Results for point defects in crystals that contain sulfur: outward shift of the neighbours and maximum shift of a host atom

Below are the outward shift of the neighbours and maximum shift of a host atom of 15 point defects in crystals that contain sulfur. All values come from calculations with rev-vdW-DF2 in Quantum ESPRESSO.

```
crystal     crystal structure                                               defect  mean outward shift of neighbours (Å)  max. shift of a host atom (Å)
Ge2SeS                 Pmn2_1                   S-on-Se antisite, cell of 32 atoms                                −0.083                           0.09
Mo2TeS3                  P3m1                         Te vacancy, cell of 23 atoms                                −0.069                           0.09
ZnIn2S4                P6_3mc  S vacancy (next to 3 In and 1 Zn), cell of 41 atoms                                −0.047                           1.41
Mo4TeSe5S2               P3m1     S-on-Se antisite (site 2 of 5), cell of 36 atoms                                −0.039                           0.04
HfMoTeS3                 P3m1                         Te vacancy, cell of 23 atoms                                −0.014                           0.05
Mo4Se3S5                 P3m1            S vacancy (site 5 of 5), cell of 35 atoms                                 0.008                           0.09
W3MoS8                   Pmm2            W vacancy (site 3 of 3), cell of 23 atoms                                 0.008                           0.08
WS2                  P6_3/mmc                          W vacancy, cell of 23 atoms                                 0.008                           0.08
W2SeS3                   P3m1            W vacancy (next to 6 S), cell of 23 atoms                                 0.019                           0.09
TaMoS4                  P-6m2                  Ta-on-Mo antisite, cell of 24 atoms                                 0.024                           0.03
MoSnS4                  P-6m2           S vacancy (next to 3 Mo), cell of 23 atoms                                 0.028                           0.13
CrMoSe2S2                P3m1    Se-on-S antisite (next to 3 Cr), cell of 24 atoms                                 0.040                           0.04
GaBS2                   P-6m2                         Ga vacancy, cell of 31 atoms                                 0.129                           1.14
Ta2PdS6                  C2/m            S vacancy (site 1 of 3), cell of 26 atoms                                 0.140                           0.27
Hf2TeSeS2                  Pm            S vacancy (site 1 of 2), cell of 23 atoms                                 0.366                           0.37
```

Comparing the outward shift of the neighbours with the maximum shift of a host atom, no clear pattern appears in these data. The largest maximum shift of a host atom belongs to the S vacancy in ZnIn2S4, at 1.41 Å. The smallest maximum shift of a host atom belongs to the Ta-on-Mo antisite in TaMoS4, at 0.03 Å.